## Summary of calculated bulk modulus, elastic constant C11 and formation energy in crystals of three elements

We calculated the bulk modulus, elastic constant C11 and formation energy of 10 crystals of three elements with PBE, using the unnamed plane-wave code, and collect the results here.

| crystal | structure | bulk modulus (GPa) | C11 (GPa) | formation energy (eV/atom) |
|---|---|---|---|---|
| InAuSb2 | P-4m2 | 44 | 61.4 | 0.036 |
| Pb2SeS | R-3m | 50 | 85.5 | -0.560 |
| Cd2SeS | R-3m | 66 | 104.6 | -0.495 |
| CdHgS2 | P4/mmm | 69 | 104.7 | -0.244 |
| Al3As2P | P3m1 | 72 | 136.0 | -0.531 |
| Eu3CoO4 | Pm-3m | 108 | 209.7 | -2.215 |
| LaAl3O6 | R3 | 180 | 352.1 | -2.987 |
| TiNbO4 | P-42_1m | 207 | 267.1 | -2.772 |
| Zr3Ta2C5 | R-3m | 262 | 506.4 | -0.858 |
| TiMo2N3 | P-3m1 | 322 | 540.2 | -0.771 |

As a rule, the elastic constant C11 is lower where the formation energy is higher, with some exceptions. Compare TiMo2N3 and TiNbO4. The formation energy is higher for TiMo2N3 (-0.771 eV/atom against -2.772 eV/atom), but the elastic constant C11 of TiMo2N3 is higher (540.2 GPa against 267.1 GPa), contrary to the trend. Comparing CdHgS2 with Pb2SeS gives a further exception. The formation energy is higher for CdHgS2 (-0.244 eV/atom against -0.560 eV/atom), but the elastic constant C11 of CdHgS2 is higher (104.7 GPa against 85.5 GPa). The 3 crystals that contain oxygen have a mean formation energy of -2.658 eV/atom, and the others one of -0.489 eV/atom. Of all the crystals listed, InAuSb2 has the highest formation energy (0.036 eV/atom) and LaAl3O6 the lowest (-2.987 eV/atom).